Each of the 10 crystals of space group P4mm in the table was calculated with SCAN in VASP 6.6.1, and the rows give the resulting density, band gap and formation energy.

```json
[
  {"crystal": "TiAlCoPt", "density (g/cm³)": 10.158, "band gap (eV)": 0.000, "formation energy (eV/atom)": -0.839},
  {"crystal": "CaHfPb2O6", "density (g/cm³)": 8.302, "band gap (eV)": 1.280, "formation energy (eV/atom)": -2.318},
  {"crystal": "BaPd2GeP", "density (g/cm³)": 7.434, "band gap (eV)": 0.000, "formation energy (eV/atom)": -0.766},
  {"crystal": "HfGeO3", "density (g/cm³)": 7.390, "band gap (eV)": 1.685, "formation energy (eV/atom)": -2.550},
  {"crystal": "TiAlCoAg", "density (g/cm³)": 7.158, "band gap (eV)": 0.000, "formation energy (eV/atom)": -0.318},
  {"crystal": "CaTaNO2", "density (g/cm³)": 6.628, "band gap (eV)": 2.561, "formation energy (eV/atom)": -2.610},
  {"crystal": "CaHfO3", "density (g/cm³)": 6.543, "band gap (eV)": 4.339, "formation energy (eV/atom)": -3.638},
  {"crystal": "TiAlCoNi", "density (g/cm³)": 6.535, "band gap (eV)": 0.000, "formation energy (eV/atom)": -0.562},
  {"crystal": "MgHfO3", "density (g/cm³)": 6.213, "band gap (eV)": 2.677, "formation energy (eV/atom)": -3.196},
  {"crystal": "MgTiO3", "density (g/cm³)": 3.257, "band gap (eV)": 3.432, "formation energy (eV/atom)": -3.058}
]
```

Crystals with a higher formation energy tend to have a smaller band gap. MgTiO3 and MgHfO3 go against this tendency: MgTiO3 has the higher formation energy (-3.058 eV/atom against -3.196 eV/atom), yet its band gap is larger, 3.432 eV against 2.677 eV. For the 6 crystals that contain oxygen, the formation energy averages -2.895 eV/atom. The others average -0.621 eV/atom.

Whether each of these crystals can actually be made is not something these calculations answer. Some of them exist only on paper.